## Table of crystals of space group R-3 with computed band gap, density and mean nearest-neighbour distance

We computed band gap, density and mean nearest-neighbour distance with r2SCAN in VASP for 11 crystals of space group R-3, and the table gives the results.

| crystal | band gap (eV) | density (g/cm³) | mean nearest-neighbour distance (Å) |
|---|---|---|---|
| Li2MgC2O6 | 5.2 | 2.652 | 1.49 |
| NaNbO3 | 4.6 | 4.267 | 1.98 |
| Mg6WTeO12 | 3.9 | 4.947 | 1.95 |
| CsBiF6 | 3.8 | 5.134 | 2.15 |
| NaBiF6 | 3.7 | 4.718 | 2.04 |
| TiFeBi2O6 | 0.5 | 8.240 | 2.07 |
| La2MgWO6 | 0.3 | 7.760 | 2.11 |
| TlMo6S8 | 0.0 | 5.871 | 2.45 |
| Zr3Hf3AlPb | 0.0 | 9.989 | 2.83 |
| Ni3PtAs8 | 0.0 | 8.169 | 2.40 |
| La3Ir2 | 0.0 | 9.937 | 2.94 |

The mean nearest-neighbour distance and the band gap tend to move in opposite directions: where the mean nearest-neighbour distance is larger, the band gap is mostly smaller. Look at CsBiF6 and TiFeBi2O6 to see that the rule is not strict: CsBiF6 has a larger mean nearest-neighbour distance (2.15 Å against 2.07 Å), but a larger band gap (3.8 eV against 0.5 eV).